Change in volume per atom and distance to the site's neighbours across point defects in crystals that contain carbon

The table below lists 10 point defects in crystals that contain carbon with their change in volume per atom and distance to the site's neighbours, all calculated with SevenNet-l3i5 in SevenNet.

```
crystal     crystal structure                      defect  change in volume (%)  mean distance to neighbours (Å)
Na2MgC2O6                 R-3   P-doped, cell of 44 atoms                 5.803                             1.77
SiC               zinc blende   B-doped, cell of 54 atoms                −1.152                             1.80
VInC2                    P3m1                       25% N                −0.158                             1.85
ZrHfAl4C5                 R3m                       20% N                −2.413                             2.10
TiCr3Al2C2               P3m1                    16.7% Nb                 4.224                             2.18
Mn3SnC                  Pm-3m  Cl-doped, cell of 35 atoms                 6.331                             2.19
TaW2CN2                    Cm                     8.33% P                 2.305                             2.36
Ta6CN2                  P-31m   S-doped, cell of 27 atoms                 3.306                             2.36
Nb3AlCN3                 Pmm2   P-doped, cell of 32 atoms                 3.506                             2.42
Si6Ge3Sn2C                 P1  Sb-doped, cell of 48 atoms                 0.853                             2.71
```

Sorting by change in volume per atom does not put the distance to the site's neighbours in any recognizable order. The change in volume per atom ranges from −2.413 % for ZrHfAl4C5 with 20% N up to 6.331 % for Cl-doped Mn3SnC.